### Calculated band gaps of crystals that contain caesium

The band gaps given here for 8 crystals that contain caesium were calculated, with r2SCAN as the method and GPAW as the code. Before these calculations, the structures had been relaxed with PBEsol. Keep in mind that the mean atomic mass comes from the formula alone, not from the calculations.

| crystal | structure | band gap (eV) | mean atomic mass (u) |
|---|---|---|---|
| Cs2SnI6 | Fm-3m | 0.2 | 127.33 |
| Cs2HgBr4 | P2_1 | 2.9 | 112.29 |
| Cs2AgBiBr6 | P4/mmm | 0.0 | 106.21 |
| CsRbInAgBr6 | F-43m | 0.5 | 92.05 |
| CsRbGe2Br6 | Pm | 3.4 | 84.31 |
| Cs2InAgF6 | Fm-3m | 2.6 | 60.25 |
| Cs2GaAgF6 | Fm-3m | 3.2 | 55.74 |
| Cs2AlAgF6 | Fm-3m | 4.1 | 51.47 |

Of all entries, Cs2AlAgF6 has the largest band gap (4.1 eV), while Cs2AgBiBr6 has the smallest (0.0 eV). As a rule, the band gap tends to be smaller where the mean atomic mass is higher. Against the tendency, the band gap of Cs2HgBr4 is larger than that of CsRbInAgBr6 (2.9 eV against 0.5 eV), even though Cs2HgBr4 has the higher mean atomic mass (112.29 u against 92.05 u). The 3 crystals that contain fluorine have a mean band gap of 3.3 eV, the others one of 1.4 eV.